What follows is a table of work function and density of states near the Fermi level for 11 films that contain carbon, all of it calculated with r2SCAN in VASP. The atomic positions and cells had been relaxed with PBEsol before I ran these calculations.

| crystal | crystal structure | film | work function (eV) | DOS within 0.2 eV of the Fermi level (states/eV per atom) |
|---|---|---|---|---|
| HfTiSiC(100) | Pmn2_1 | 7.6 Å | 3.162 | 0.39 |
| Hf2TiC3(010) | Immm | 9.0 Å | 4.167 | 0.14 |
| TaNbCN(11-20) | R-3m | 6.3 Å | 3.746 | 0.51 |
| W6C5(110) | C2/m | 8.7 Å | 4.339 | 0.33 |
| Hf2TaC3(10-10) | P-3m1 | 8.3 Å | 3.809 | 0.28 |
| V2WC3(10-10) | P-62c | 4.3 Å | 4.272 | 0.95 |
| LiC6(10-10) | P6/mmm | 11.2 Å | 5.698 | 0.26 |
| Zr3Hf3SiC2N3(010) | Cm | 10.0 Å | 2.885 | 0.34 |
| Ti3CN2(001) | Immm | 4.5 Å | 3.049 | 0.29 |
| Ti4CN3(010) | C2/m | 4.5 Å | 3.477 | 0.39 |
| HfNbC2(10-10) | R-3m | 5.5 Å | 4.017 | 0.53 |

I looked for a link between the density of states near the Fermi level and the work function in these crystals and did not find a clear one. If I separate the 4 crystals that contain nitrogen from the others, their mean work function comes to 3.289 eV, compared with 4.209 eV. LiC6(10-10) has the largest work function here (5.698 eV), while Zr3Hf3SiC2N3(010) sits at the other end with 2.885 eV.